**Table of change in volume per atom, distance to the site's neighbours and maximum gap near the Fermi level for point defects in crystals that contain gallium**

I ran PBEsol calculations in GPAW on 13 point defects in crystals that contain gallium to get their change in volume per atom, distance to the site's neighbours and maximum gap near the Fermi level. The table gives the results.

| crystal | crystal structure | defect | change in volume (%) | mean distance to neighbours (Å) | max. gap near the Fermi level (eV) |
|---|---|---|---|---|---|
| GaAlAs2 | Cm | Te-doped, cell of 24 atoms | 3.0 | 2.6993 | 0.7 |
| Al3Ga2InAs6 | Cm | Sn-doped, cell of 24 atoms | 2.5 | 2.6453 | 0.4 |
| LiGaSe2 | P-4m2 | Na-doped, cell of 32 atoms | 2.2 | 2.7069 | 1.2 |
| Al2GaAs3 | Imm2 | Te-doped, cell of 30 atoms | 1.6 | 2.6995 | 1.3 |
| Ga2TeS2 | I4_1md | Hg-doped, cell of 30 atoms | 1.4 | 2.6307 | 1.8 |
| GaAs | zinc blende | S-doped, cell of 32 atoms | 0.5 | 2.4784 | 0.3 |
| AlGa2As3 | Cm | Si-doped, cell of 24 atoms | 0.4 | 2.4181 | 0.4 |
| Al3GaIn3As7 | R3m | Ge-doped, cell of 42 atoms | 0.1 | 2.4675 | 0.3 |
| Ga2HgS4 | I-4 | Cd-doped, cell of 35 atoms | -0.1 | 2.5158 | 1.7 |
| Ga3As2P | P3m1 | Zn-doped, cell of 24 atoms | -0.6 | 2.3955 | 0.6 |
| NaGaS2 | I-42d | Li-doped, cell of 32 atoms | -1.0 | 2.6125 | 2.6 |
| GaCuTe2 | I-42d | Se-doped, cell of 32 atoms | -1.2 | 2.4557 | 0.3 |
| AlGa4As5 | I-4 | Be-doped, cell of 40 atoms | -1.5 | 2.2719 | 0.8 |

Crystals with a larger change in volume per atom mostly have a larger distance to the site's neighbours as well, though not without exceptions. Compare Si-doped AlGa2As3 with Li-doped NaGaS2: the first has the larger change in volume per atom (0.4 % against -1.0 %) and still the smaller distance to the site's neighbours (2.4181 Å against 2.6125 Å).